# Band gaps of crystals of space group Cm

The table below lists the band gaps of 6 crystals of space group Cm, calculated with PBEsol+D3 in GPAW 26.7.0. Before these calculations, all structures were relaxed using PBEsol. The mean atomic mass is determined by the formula and does not depend on the calculations.

```json
[
  {"crystal": "Al7GaN8", "mean atomic mass (u)": 23.2, "band gap (eV)": 3.795},
  {"crystal": "Al3InCd2O8", "mean atomic mass (u)": 39.2, "band gap (eV)": 1.205},
  {"crystal": "Al7InN8", "mean atomic mass (u)": 26.0, "band gap (eV)": 2.597},
  {"crystal": "AuHgPbAs2", "mean atomic mass (u)": 150.9, "band gap (eV)": 0.000},
  {"crystal": "AuHgPbP2", "mean atomic mass (u)": 133.3, "band gap (eV)": 0.000},
  {"crystal": "AuHgPbSb2", "mean atomic mass (u)": 169.7, "band gap (eV)": 0.000}
]
```

There is a general tendency for the mean atomic mass to fall as the band gap rises: a larger band gap mostly goes with a lower mean atomic mass.